Outward shift of the neighbours and maximum shift of a host atom computed for point defects in crystals that contain arsenic

This entry recorded the outward shift of the neighbours and maximum shift of a host atom of 9 point defects in crystals that contain arsenic. All values were calculated at the PBE level with GPAW 26.7.0.

| crystal | crystal structure | defect | mean outward shift of neighbours (Å) | max. shift of a host atom (Å) |
|---|---|---|---|---|
| Al3Ga5As8 | Cm | As vacancy (site 5 of 8), cell of 31 atoms | -0.21 | 0.762 |
| Al4AsP3 | R3m | P vacancy (site 2 of 3), cell of 31 atoms | -0.13 | 0.356 |
| GaAs | wurtzite | Ga vacancy, cell of 35 atoms | -0.18 | 0.321 |
| AlIn2SbAs2 | I-4m2 | Al-on-Sb antisite, −3% biaxial strain in the (001) plane, cell of 30 atoms | -0.13 | 0.222 |
| Al8As5P3 | Cm | As-on-Al antisite (site 1 of 8), cell of 32 atoms | 0.14 | 0.171 |
| GaIn2As3 | Imm2 | As-on-Ga antisite, −1% biaxial strain in the (001) plane, cell of 30 atoms | 0.10 | 0.168 |
| Ga2InAs3 | P3m1 | In-on-Ga antisite (site 2 of 2), cell of 24 atoms | 0.11 | 0.144 |
| Ta2Nb4AsP5 | Cm | P vacancy (site 4 of 5), cell of 35 atoms | 0.01 | 0.063 |
| Al2Ga2SbAs3 | R3m | Al-on-Ga antisite (next to 4 As), cell of 32 atoms | -0.01 | 0.017 |

The crystals with the larger maximum shift of a host atom generally had the smaller outward shift of the neighbours. The tendency did not hold for the As-on-Al antisite in Al8As5P3 and the Al-on-Ga antisite in Al2Ga2SbAs3. With a larger maximum shift of a host atom (0.171 Å against 0.017 Å), the As-on-Al antisite in Al8As5P3 nevertheless had the larger outward shift of the neighbours of the two (0.14 Å against -0.01 Å). No crystal in the table exceeded the As-on-Al antisite in Al8As5P3 in outward shift of the neighbours, which came to 0.14 Å, and none fell below the As vacancy in Al3Ga5As8, at -0.21 Å.